In this example we computed the formation energy and degree of spin polarisation near the Fermi level of 15 crystals of four elements. Every calculation used PBEsol and was run in VASP.

```
crystal	formation energy (eV/atom)	degree of spin polarisation (%)
MnCo3Pd2Pt2 (Pmmm)	-0.0240	30.85
MnWMoB2 (Cmmm)	-0.4886	9.66
Ba2TiMnSe6 (P-3m1)	-1.3175	6.20
La2VFeO6 (P4/mmm)	-2.7663	4.49
Ca2HfRuO6 (C2/m)	-2.6884	98.84
CoNiMo2Si2 (R-3m)	0.0389	15.85
Ta4CoRuMo2 (R-3m)	-0.2427	43.42
La2MnNiS6 (Fm-3m)	-1.2170	12.97
Cs2MnAgF6 (Fm-3m)	-2.3434	100.00
ZrHfCrN3 (I4mm)	-1.4834	5.77
VPbSeO2 (P4/mmm)	-1.2480	78.95
NaScMn4As4 (C2/m)	-0.3840	24.72
Nb2CrCN2 (Immm)	-0.7872	6.80
Co3Ni3CuPt (P-4m2)	0.0150	68.00
Ti2FeTe3Se (Cm)	-0.6363	20.78
```

The degree of spin polarisation near the Fermi level was highest for Cs2MnAgF6 at 100.00 % and lowest for La2VFeO6 at 4.49 %. In this set of crystals, the formation energy told us little about the degree of spin polarisation near the Fermi level. We saw no clear pattern between them. The mean degree of spin polarisation near the Fermi level was 60.76 % for the 3 crystals that contain oxygen and 28.75 % for all the others.